## Distance to the site's neighbours and change in volume per atom calculated for point defects in crystals that contain gallium

What follows is a table of 9 point defects in crystals that contain gallium. The distance to the site's neighbours and change in volume per atom given for each were calculated in VASP with PBEsol.

```
crystal       crystal structure                                                                defect  mean distance to neighbours (Å)  change in volume (%)
Al2GaBP3N                  Amm2                                             O-doped, cell of 32 atoms                             2.13                 1.087
Ga2SbAs                    P3m1                                             S-doped, cell of 36 atoms                             2.52                 0.223
GaAl3N4                   P-43m                                                               12.5% C                             1.95                 2.112
VGaC2                       R3m                                            Nb-doped, cell of 28 atoms                             2.05                 1.610
AlGaIn4As2P4               C222                                            Si-doped, cell of 24 atoms                             2.56                -0.334
GaAlSb2                     R3m  Zn-doped, +2.4% biaxial strain in the (0001) plane, cell of 28 atoms                             2.64                -0.693
Ga2In2SbAs3                 R3m                                            Fe-doped, cell of 32 atoms                             2.40                -1.203
Al2Ga6As7P                 P3m1                                            Zn-doped, cell of 48 atoms                             2.43                -0.296
Sc2GaN3                  I4/mmm                                            Cd-doped, cell of 30 atoms                             2.37                 2.145
```

The largest distance to the site's neighbours in the table belongs to Zn-doped GaAlSb2 (2.64 Å), the smallest to GaAl3N4 with 12.5% C (1.95 Å). Crystals with a larger distance to the site's neighbours tend to have a smaller change in volume per atom, though the rule is not without exceptions. Compare S-doped Ga2SbAs with Fe-doped Ga2In2SbAs3. The distance to the site's neighbours is 2.52 Å for S-doped Ga2SbAs and 2.40 Å for Fe-doped Ga2In2SbAs3, so that of S-doped Ga2SbAs is larger. Even so, the change in volume per atom of S-doped Ga2SbAs, 0.223 %, is larger than that of Fe-doped Ga2In2SbAs3, -1.203 %. The same kind of exception appears when Cd-doped Sc2GaN3 is set beside Nb-doped VGaC2. Here Cd-doped Sc2GaN3 has the larger distance to the site's neighbours (2.37 Å, compared with 2.05 Å), and yet its change in volume per atom is larger (2.145 %, compared with 1.610 %). If we separate the 3 crystals that contain nitrogen from the rest, the mean distance to the site's neighbours is 2.15 Å in the first group and 2.43 Å in the second.